This table summarises the density and formation energy of 8 crystals that contain tin. The values are not measured but were calculated with PBEsol in GPAW. Of the quantities listed, only the mean atomic mass is independent of the calculations, since it is fixed by the formula.

| crystal | density (g/cm³) | mean atomic mass (u) | formation energy (eV/atom) |
|---|---|---|---|
| Sc2NiSnO6 (P-6m2) | 5.2 | 36.3 | -2.310 |
| Cd7SnSe4S4 (Cmmm) | 6.6 | 84.4 | -0.497 |
| Cd2Sn2SeS3 (Cm) | 5.9 | 79.7 | -0.478 |
| ScCdSn (P-62m) | 6.9 | 92.0 | -0.364 |
| InAg9AuSn (Pm) | 11.1 | 116.8 | -0.045 |
| InCu2AuSn2 (I4mm) | 9.8 | 112.7 | -0.040 |
| AgAu2Sn2 (I4_1/amd) | 11.3 | 147.8 | -0.037 |
| InAg9Sn2 (P2) | 10.1 | 110.3 | -0.035 |

A higher formation energy is, for the most part, accompanied by a higher density. One departure concerns Cd2Sn2SeS3 and Cd7SnSe4S4. With a formation energy of -0.478 eV/atom, Cd2Sn2SeS3 exceeds Cd7SnSe4S4 (-0.497 eV/atom), while its density, at 5.9 g/cm³, is lower than that of Cd7SnSe4S4, at 6.6 g/cm³. Calculations of this kind do not establish whether all of these crystals can be made, and some of them exist only on paper.